**Computed elastic constant C44, bulk modulus and c-axis lattice thermal conductivity at 300 K for a set of crystals of space group I-4**

The table below gives the elastic constant C44, bulk modulus and c-axis lattice thermal conductivity at 300 K for 9 crystals of space group I-4. All values were obtained from PET-MAD-S 1.6 calculations carried out in UPET.

| crystal | C44 (GPa) | bulk modulus (GPa) | c-axis lattice thermal conductivity at 300 K (W/(m K)) |
|---|---|---|---|
| LiAlGeO4 | 57 | 63.7 | 16.58 |
| Al2HgTe4 | 26 | 30.4 | 1.93 |
| Tl2CuAgTe4 | 21 | 42.9 | 2.78 |
| Al4GaSb5 | 35 | 50.5 | 31.18 |
| ZrHfGe2O8 | 80 | 228.4 | 7.01 |
| HfGe2SnO8 | 58 | 217.9 | 3.58 |
| Al2HgS4 | 34 | 43.5 | 2.77 |
| YAl2InN4 | 110 | 157.3 | 17.95 |
| HgAl2Se4 | 32 | 37.7 | 2.00 |

A higher elastic constant C44 is, for most of the crystals, accompanied by a higher bulk modulus. Comparing Al2HgTe4 and Tl2CuAgTe4 shows a deviation from this behaviour, since Al2HgTe4 combines a higher elastic constant C44 (26 GPa against 21 GPa) with a bulk modulus that is lower (30.4 GPa against 42.9 GPa).